# Calculated defect formation energy and outward shift of the neighbours for point defects in crystals that contain iridium

Table of defect formation energy and outward shift of the neighbours for 20 point defects in crystals that contain iridium. The calculations were done in UPET with PET-OMat-S.

<table>
<tr><th>crystal</th><th>crystal structure</th><th>defect</th><th>defect formation energy (eV)</th><th>mean outward shift of neighbours (Å)</th></tr>
<tr><td>GaIr</td><td>CsCl type</td><td>Ga-on-Ir antisite, cell of 32 atoms</td><td>2.550</td><td>0.046</td></tr>
<tr><td>NbIr2BiS8</td><td>–</td><td>S vacancy (site 5 of 8), sheet, cell of 35 atoms</td><td>0.127</td><td>0.010</td></tr>
<tr><td>NiPtIr2Si4</td><td>Pm</td><td>Si vacancy (site 4 of 4), cell of 31 atoms</td><td>2.787</td><td>0.009</td></tr>
<tr><td>Al5Rh4Ir</td><td>P4/m</td><td>Ir-on-Rh antisite, cell of 30 atoms</td><td>0.248</td><td>0.007</td></tr>
<tr><td>V3Ir</td><td>Pm-3n</td><td>V-on-Ir antisite, cell of 32 atoms</td><td>-0.169</td><td>-0.013</td></tr>
<tr><td>TiIr2RuO8</td><td>Pmmm</td><td>Ru-on-Ir antisite (site 1 of 2), cell of 24 atoms</td><td>-0.809</td><td>-0.013</td></tr>
<tr><td>TaIr3</td><td>Cu3Au type</td><td>Ta vacancy, cell of 31 atoms</td><td>2.106</td><td>-0.013</td></tr>
<tr><td>TaCo4Ir</td><td>F-43m</td><td>Ta vacancy, cell of 23 atoms</td><td>4.140</td><td>-0.018</td></tr>
<tr><td>Al3CoNiIr</td><td>P4mm</td><td>Co vacancy, cell of 23 atoms</td><td>1.199</td><td>-0.021</td></tr>
<tr><td>Al4CuIr</td><td>I422</td><td>Cu vacancy, cell of 23 atoms</td><td>0.859</td><td>-0.024</td></tr>
<tr><td>PtIrMo6</td><td>Pm-3</td><td>Ir vacancy, cell of 31 atoms</td><td>3.385</td><td>-0.042</td></tr>
<tr><td>Mg2GaIr4Sb</td><td>R-3m</td><td>Ir vacancy (14-fold site), cell of 31 atoms</td><td>-0.075</td><td>-0.044</td></tr>
<tr><td>IrBiO4</td><td>C2/c</td><td>Ir-on-Bi antisite, cell of 36 atoms</td><td>2.930</td><td>-0.053</td></tr>
<tr><td>ScIr2</td><td>cubic Laves</td><td>Ir-on-Sc antisite, cell of 24 atoms</td><td>1.302</td><td>-0.056</td></tr>
<tr><td>Lu2AgIrBi2</td><td>R3m</td><td>Bi vacancy (4-fold site), cell of 23 atoms</td><td>2.725</td><td>-0.056</td></tr>
<tr><td>Pt7Ir</td><td>Cmmm</td><td>Pt vacancy (site 2 of 3), cell of 31 atoms</td><td>0.726</td><td>-0.056</td></tr>
<tr><td>Ni2PtIrSi4</td><td>Pm</td><td>Ni-on-Pt antisite, cell of 32 atoms</td><td>0.451</td><td>-0.061</td></tr>
<tr><td>AlInIr6</td><td>P4/mmm</td><td>In vacancy, cell of 31 atoms</td><td>1.958</td><td>-0.127</td></tr>
<tr><td>La2Ir2I</td><td>P6_3/mmc</td><td>La-on-Ir antisite, cell of 30 atoms</td><td>2.227</td><td>-0.135</td></tr>
<tr><td>Mn2FeIr</td><td>Heusler</td><td>Ir vacancy, cell of 31 atoms</td><td>2.190</td><td>-0.136</td></tr>
</table>

Of all crystals in the table, the Ta vacancy in TaCo4Ir has the highest defect formation energy (4.140 eV) and the Ru-on-Ir antisite in TiIr2RuO8 the lowest defect formation energy (-0.809 eV). Knowing the outward shift of the neighbours here doesn't tell you much about the defect formation energy.